Below are the lattice parameter c, mean nearest-neighbour distance and maximum zone-centre phonon frequency without LO shift of 7 crystals of the NiAs type. All values were calculated with PBEsol using GPAW 26.7.0.

| crystal | c (Å) | mean nearest-neighbour distance (Å) | max. phonon at Γ, no LO shift (cm⁻¹) |
|---|---|---|---|
| BaS | 7.7160 | 3.1843 | 233.5 |
| CoS | 5.0469 | 2.2893 | 321.5 |
| CuBi | 5.0998 | 2.6813 | 201.9 |
| RhSn | 5.6955 | 2.6673 | 208.7 |
| CoTe | 5.1997 | 2.5735 | 248.3 |
| CoSe | 5.1144 | 2.4182 | 254.7 |
| TiAs | 6.0854 | 2.5774 | 283.4 |

As a rough rule here, the larger the mean nearest-neighbour distance, the lower the maximum zone-centre phonon frequency without LO shift. The trend does not hold for BaS compared with CuBi. With 3.1843 Å against 2.6813 Å, BaS has the larger mean nearest-neighbour distance, but its maximum zone-centre phonon frequency without LO shift of 233.5 cm⁻¹ is higher than that of CuBi, which is 201.9 cm⁻¹.